# Films with (110) faces, calculated surface energy, work function and mean nearest-neighbour distance

This table covers 8 films with (110) faces. Listed are surface energy, work function and mean nearest-neighbour distance, calculated at the PBEsol level with GPAW.

<table>
<tr><th>crystal</th><th>crystal structure</th><th>film</th><th>surface energy (J/m²)</th><th>work function (eV)</th><th>mean nearest-neighbour distance (Å)</th></tr>
<tr><td>LiBeCuIr(110)</td><td>F-43m</td><td>9.8 Å</td><td>1.546</td><td>3.739</td><td>2.3341</td></tr>
<tr><td>ZnCo2Ge(110)</td><td>Heusler</td><td>6.0 Å</td><td>1.688</td><td>4.929</td><td>2.4093</td></tr>
<tr><td>CoPt(110)</td><td>P4/mmm</td><td>7.5 Å</td><td>2.571</td><td>5.197</td><td>2.5391</td></tr>
<tr><td>MoSiGe(110)</td><td>C2/m</td><td>9.0 Å</td><td>2.142</td><td>4.934</td><td>2.5539</td></tr>
<tr><td>TiNbGe4(110)</td><td>F222</td><td>8.6 Å</td><td>2.017</td><td>4.147</td><td>2.5821</td></tr>
<tr><td>Ag(110)</td><td>fcc</td><td>10.0 Å</td><td>1.190</td><td>4.307</td><td>2.8058</td></tr>
<tr><td>In(110)</td><td>bcc</td><td>15.7 Å</td><td>0.444</td><td>4.038</td><td>3.2089</td></tr>
<tr><td>NaPb(110)</td><td>P4/mmm</td><td>11.9 Å</td><td>0.352</td><td>3.183</td><td>3.2609</td></tr>
</table>

The largest work function in the table belongs to CoPt(110) at 5.197 eV, the smallest to NaPb(110) at 3.183 eV. The table shows a tendency for work function to be larger where surface energy is higher. LiBeCuIr(110) and Ag(110) do not fit this pattern. Surface energy is higher for LiBeCuIr(110) (1.546 J/m² against 1.190 J/m²), while its work function is smaller (3.739 eV against 4.307 eV). Averaged over the 3 crystals that contain germanium, work function is 4.670 eV. Over the other crystals it is 4.093 eV.